# Computed minimum optical phonon frequency, maximum zone-centre phonon frequency without LO shift and density of states near the Fermi level for crystals that contain nitrogen

Calculated values of the minimum optical phonon frequency, maximum zone-centre phonon frequency without LO shift and density of states near the Fermi level for 6 crystals that contain nitrogen are summarized below. The calculations used PBEsol as implemented in Quantum ESPRESSO 7.5.

| crystal | min. optical phonon at Γ (cm⁻¹) | max. phonon at Γ, no LO shift (cm⁻¹) | DOS within 0.2 eV of the Fermi level (states/eV per atom) |
|---|---|---|---|
| Zn3SbN (Pm-3m) | -46 | 342.69 | 0.2 |
| Zr2HfN3 (I4/mmm) | 146 | 517.82 | 0.3 |
| Zr2HfTiN4 (P4/mmm) | 167 | 553.23 | 0.4 |
| MoN (P6_3/mmc) | 116 | 617.06 | 0.4 |
| Nb2CN (P-3m1) | 172 | 729.07 | 0.4 |
| AlWN2 (P3m1) | 172 | 771.54 | 0.7 |

The density of states near the Fermi level and the maximum zone-centre phonon frequency without LO shift broadly rise together: a higher density of states near the Fermi level usually goes with a higher maximum zone-centre phonon frequency without LO shift.

In the phonon table, a negative frequency denotes an imaginary mode, which indicates that the structure is not stable in this form.